The table that follows gathers 8 point defects in crystals that contain tantalum together with their defect formation energy and maximum gap near the Fermi level. The values are not measured but calculated, with r2SCAN as implemented in VASP 6.6.1.

| crystal | crystal structure | defect | defect formation energy (eV) | max. gap near the Fermi level (eV) |
|---|---|---|---|---|
| YScTa2O8 | P2 | O interstitial, cell of 25 atoms | 1.257 | 4.22 |
| Ba2LaTaO6 | R-3 | Ba vacancy, cell of 29 atoms | 9.239 | 4.03 |
| LiTaO3 | R3c | O vacancy, cell of 39 atoms | 6.953 | 3.18 |
| LuScTa2O8 | C2 | Lu interstitial, cell of 25 atoms | 3.541 | 2.92 |
| Y2TaNbO8 | C2 | Nb-on-Y antisite (site 1 of 2), cell of 24 atoms | 5.381 | 2.80 |
| ScTaO4 | P2/c | Ta-on-Sc antisite, cell of 24 atoms | 4.876 | 3.92 |
| K2TaNbO6 | Cm | O vacancy (site 4 of 4), cell of 29 atoms | 6.370 | 2.21 |
| Ba3MgTaNbO9 | P3m1 | Nb interstitial, cell of 31 atoms | 6.888 | 1.75 |

The largest maximum gap near the Fermi level in the table belongs to the O interstitial in YScTa2O8 and the smallest to the Nb interstitial in Ba3MgTaNbO9. The maximum gap near the Fermi level gives little indication of the defect formation energy here. The two do not appear to be related in any clear way. Averaged over the 3 crystals that contain niobium, the maximum gap near the Fermi level is 2.25 eV. For the remaining crystals the mean is 3.65 eV. The defects are neutral, and their energies are for atoms exchanged with the pure elements.